The table contains 6 crystals that contain chlorine together with their formation energy and mean nearest-neighbour distance, which were calculated with revPBE+D3(BJ) in SIESTA 5.4.2.

| crystal | structure | formation energy (eV/atom) | mean nearest-neighbour distance (Å) |
|---|---|---|---|
| CsKAgSbCl6 | F-43m | -1.5133 | 2.893 |
| RbClO3 | R3m | -0.7713 | 1.852 |
| Cs2AgSbCl6 | Fm-3m | -1.5773 | 2.910 |
| CsKCd2Cl6 | Fm-3m | -1.6926 | 2.854 |
| Rb2ICl | P4/mmm | -2.1461 | 3.575 |
| K2AgSbCl6 | Fm-3m | -1.4511 | 2.875 |

I found that a higher formation energy usually went together with a smaller mean nearest-neighbour distance. The trend was broken by CsKAgSbCl6 and CsKCd2Cl6: although the formation energy of CsKAgSbCl6 (-1.5133 eV/atom) was higher than that of CsKCd2Cl6 (-1.6926 eV/atom), its mean nearest-neighbour distance (2.893 Å) was larger than that of CsKCd2Cl6 (2.854 Å). RbClO3 had the highest formation energy of all the crystals, -0.7713 eV/atom, whereas the formation energy of Rb2ICl was the lowest, -2.1461 eV/atom.